## Density and Poisson's ratio for a set of crystals that contain bromine

Calculations with PBE in GPAW 26.7.0 were carried out for 10 crystals that contain bromine, and the resulting density and Poisson's ratio are collected in the table. Unlike the other columns, the mean atomic mass is taken from the formula rather than from the calculations.

| crystal | density (g/cm³) | mean atomic mass (u) | Poisson's ratio |
|---|---|---|---|
| Na4Br3F (Pm-3m) | 2.95 | 43.8 | 0.2547 |
| Rb2SeBr6 (Fm-3m) | 3.79 | 81.0 | 0.2783 |
| Cs2InAgBr6 (Fm-3m) | 4.56 | 96.8 | 0.4148 |
| Cs3IBr2 (P-6m2) | 3.54 | 114.2 | 0.3055 |
| Li2BrCl (P4/mmm) | 2.82 | 32.3 | 0.2450 |
| Sc2PBr3 (P4/mmm) | 3.90 | 60.1 | 0.2540 |
| CsRb3H2Br2 (I4/mmm) | 2.89 | 68.9 | 0.2594 |
| Ti2PBr (P-6m2) | 5.00 | 51.7 | 0.2271 |
| Cs2AlAgBr6 (Fm-3m) | 4.46 | 88.0 | 0.3763 |
| CsK3I2Br2 (I4/mmm) | 2.97 | 83.0 | 0.2835 |

In terms of Poisson's ratio, Cs2InAgBr6 comes out on top with 0.4148, and Ti2PBr at the bottom with 0.2271. Where a crystal has a higher Poisson's ratio than another, its mean atomic mass is in most cases higher as well. Exceptions exist, such as Na4Br3F compared with Sc2PBr3. The Poisson's ratio of Na4Br3F (0.2547) is higher than that of Sc2PBr3 (0.2540), but its mean atomic mass (43.8 u) is lower than 60.1 u. Measured volumes are usually slightly smaller than those from PBE, and measured densities correspondingly slightly higher.